The table lists the mean nearest-neighbour distance, density of states near the Fermi level, formation energy and density of 7 crystals that contain gold, calculated with r2SCAN+rVV10+SOC in the unnamed code.

```
crystal	structure	mean nearest-neighbour distance (Å)	DOS within 0.2 eV of the Fermi level (states/eV per atom)	formation energy (eV/atom)	density (g/cm³)
AgAu2Sn	P-6m2	2.7557	0.464	0.018	12.18
Au3Pd	Pmm2	2.8106	0.320	-0.068	17.58
CuAu3	Pmm2	2.7643	0.314	0.012	17.13
AgAu3	Pmm2	2.8457	0.302	-0.038	17.04
InAg2Au	P4/mmm	2.8782	0.270	-0.119	12.20
InAu3	Pmm2	2.8592	0.270	-0.113	16.10
LaCuAuGe2	I-4m2	2.6676	0.255	-0.641	9.42
```

AgAu2Sn has the highest density of states near the Fermi level in the table, 0.464 states/eV per atom, and LaCuAuGe2 the lowest, 0.255 states/eV per atom. Sorting by density of states near the Fermi level shows a tendency: a higher density of states near the Fermi level is usually paired with a higher formation energy. One exception is Au3Pd against CuAu3: Au3Pd has the higher density of states near the Fermi level (0.320 states/eV per atom against 0.314 states/eV per atom), yet its formation energy is lower (-0.068 eV/atom against 0.012 eV/atom).